The outward shift of the neighbours, density of states near the Fermi level and maximum shift of a host atom of 9 point defects in crystals that contain oxygen are given below. These values come from calculations with PBE in VASP 6.6.1.

```
crystal    crystal structure                                             defect  mean outward shift of neighbours (Å)  DOS within 0.4 eV of the Fermi level (states/eV per atom)  max. shift of a host atom (Å)
Ba2ZrNbO6              Fm-3m                Zr-on-Ba antisite, cell of 30 atoms                                -0.035                                                        0.3                           0.55
BaCaNb2O6               Amm2          O vacancy (6-fold site), cell of 29 atoms                                -0.001                                                        0.3                           0.13
LiNbSO                  Pmm2                        S vacancy, cell of 31 atoms                                -0.353                                                        0.2                           1.30
Ir2RuWO8                Pmmm  Ru-on-Ir antisite (site 1 of 2), cell of 24 atoms                                 0.004                                                        0.5                           0.06
RbLaRu2O6             P4/mmm          O vacancy (site 1 of 3), cell of 29 atoms                                -0.052                                                        0.6                           0.14
Li2IrOsO6                R-3                Ir-on-Os antisite, cell of 40 atoms                                 0.038                                                        0.5                           0.11
Ir3RuO8                 Cmmm          O vacancy (site 1 of 3), cell of 23 atoms                                -0.131                                                        0.5                           0.20
MgPtO2                  R-3m                Pt-on-Mg antisite, cell of 28 atoms                                -0.028                                                        0.6                           0.05
Li2PtOsO6                R-3                       Li vacancy, cell of 39 atoms                                 0.035                                                        0.4                           0.06
```

Compare any two crystals in the table. In most cases, the one with the larger outward shift of the neighbours has the smaller maximum shift of a host atom. An example against the trend is the Ir-on-Os antisite in Li2IrOsO6 compared with the Pt-on-Mg antisite in MgPtO2. With 0.038 Å against -0.028 Å, the Ir-on-Os antisite in Li2IrOsO6 has the larger outward shift of the neighbours. Its maximum shift of a host atom, however, is larger: 0.11 Å against 0.05 Å. The largest outward shift of the neighbours in the table belongs to the Ir-on-Os antisite in Li2IrOsO6, at 0.038 Å. The smallest belongs to the S vacancy in LiNbSO, at -0.353 Å.